Point defects in crystals that contain nickel: maximum shift of a host atom, defect formation energy and outward shift of the neighbours

For 14 point defects in crystals that contain nickel, the maximum shift of a host atom, defect formation energy and outward shift of the neighbours were calculated in SevenNet at the SevenNet-l3i5 level and are listed in the table.

| crystal | crystal structure | defect | max. shift of a host atom (Å) | defect formation energy (eV) | mean outward shift of neighbours (Å) |
|---|---|---|---|---|---|
| CoNi4Si10 | Immm | Ni vacancy (site 1 of 2), cell of 29 atoms | 0.1 | 1.4 | -0.128 |
| AlNiCu2 | F-43m | Ni vacancy, cell of 31 atoms | 0.2 | 0.8 | -0.106 |
| Ni3Sn | P6_3/mmc | Ni-on-Sn antisite, cell of 24 atoms | 0.1 | 1.4 | -0.076 |
| MnFe2Ni6Pd3 | Pm | Fe-on-Pd antisite (next to 2 Fe, 2 Mn, 6 Ni and 2 Pd), cell of 24 atoms | 0.1 | 0.1 | -0.038 |
| CoNi3Si8 | Pm-3m | Co-on-Ni antisite, cell of 24 atoms | 0.0 | -0.6 | -0.030 |
| NiPdSi2 | Pmn2_1 | Si vacancy (site 1 of 2), cell of 31 atoms | 0.2 | 0.9 | -0.018 |
| Al10Ni3Rh2 | P4/mmm | Ni-on-Al antisite (next to 6 Al and 4 Ni), cell of 30 atoms | 0.2 | 0.3 | -0.005 |
| Co2Ni3PtSi6 | Pm | Co-on-Si antisite (site 2 of 6), cell of 24 atoms | 0.3 | 0.6 | -0.003 |
| FeNiSi4 | R-3m | Si vacancy (4-fold site), cell of 23 atoms | 0.2 | 1.7 | 0.026 |
| Ni6SiGe | P4/mmm | Ge-on-Ni antisite (next to 8 Ni and 4 Si), cell of 32 atoms | 0.2 | 0.6 | 0.027 |
| CoNi3Pd4 | R-3m | Ni-on-Co antisite, cell of 32 atoms | 0.1 | -0.1 | 0.029 |
| YNi2B2C | I4/mmm | Y vacancy, cell of 29 atoms | 0.1 | 4.3 | 0.047 |
| Al2NiRu | Heusler | Al-on-Ru antisite, cell of 32 atoms | 0.1 | 1.4 | 0.088 |
| Ni5Pt2IrSi8 | Pm | Pt-on-Ni antisite (site 4 of 5), cell of 32 atoms | 0.2 | -0.2 | 0.095 |

At the two ends of the outward shift of the neighbours range are the Pt-on-Ni antisite in Ni5Pt2IrSi8, with 0.095 Å, and the Ni vacancy in CoNi4Si10, with -0.128 Å. The outward shift of the neighbours and the maximum shift of a host atom show no clear relation in this table. All defects are treated as neutral. Defect energies refer to exchange of atoms with the pure elements.